## Survey of crystals of space group R-3c that contain oxygen with respect to band gaps

For 15 crystals of space group R-3c that contain oxygen, the band gaps were calculated with WC using FLEUR. The results are collected in the following table. The geometries were taken from an earlier relaxation carried out with r2SCAN. The mean atomic mass is obtained from the composition and does not depend on the calculations.

```
crystal,band gap (eV),mean atomic mass (u)
NiBiO3,0.00,63.13
SrNbO3,0.00,45.70
CaNbO3,0.00,36.20
Fe2O3,0.00,31.94
In2O3,1.07,55.53
TeO3,1.49,43.90
ScBiO3,1.97,60.39
LuYO3,2.99,62.37
La2O3,3.64,65.16
LaLuO3,3.78,72.38
LaAlO3,3.79,42.78
ScAlO3,3.99,23.99
LaScO3,4.03,46.37
LuAlO3,5.09,49.99
Al2O3,6.18,20.39
```

In this table, the band gap shows no clear dependence on the mean atomic mass. Although the mean atomic mass is almost identical for SrNbO3 (45.70 u) and LaScO3 (46.37 u), the band gap is 0.00 eV for the former and 4.03 eV for the latter.